Using VASP at the rVV10 level, we calculated the minimum direct gaps of 12 crystals of two elements. The table summarizes the results. These calculations start from structures relaxed with PBEsol. Mean atomic masses follow from the composition and are not outputs of the calculations.

```
crystal  structure  mean atomic mass (u)  minimum direct gap (eV)
Sn3N4        I-43d                    59                    0.281
SiGe      wurtzite                    50                    0.460
PdP2          C2/c                    56                    0.675
SnO2        P6_222                    50                    1.914
GeO2        P6_222                    35                    2.826
Ta2O5         Cmmm                    63                    2.856
HfO2        P2_1/c                    70                    4.095
Al2O3          R3m                    20                    4.126
Si3N4        I-43d                    20                    4.317
SiO2        P6_222                    20                    5.310
CO2         P6_222                    15                    6.347
MgF2        rutile                    21                    6.744
```

A larger minimum direct gap mostly goes with a lower mean atomic mass. HfO2 departs from this trend: its minimum direct gap of 4.095 eV exceeds the 0.460 eV of SiGe, yet its mean atomic mass of 70 u is higher than the 50 u of SiGe. MgF2 has the largest minimum direct gap in the table at 6.744 eV, while Sn3N4 has the smallest at 0.281 eV. Although GeO2 and Ta2O5 share almost the same minimum direct gap (2.826 eV, 2.856 eV), their mean atomic masses differ clearly, at 35 u and 63 u.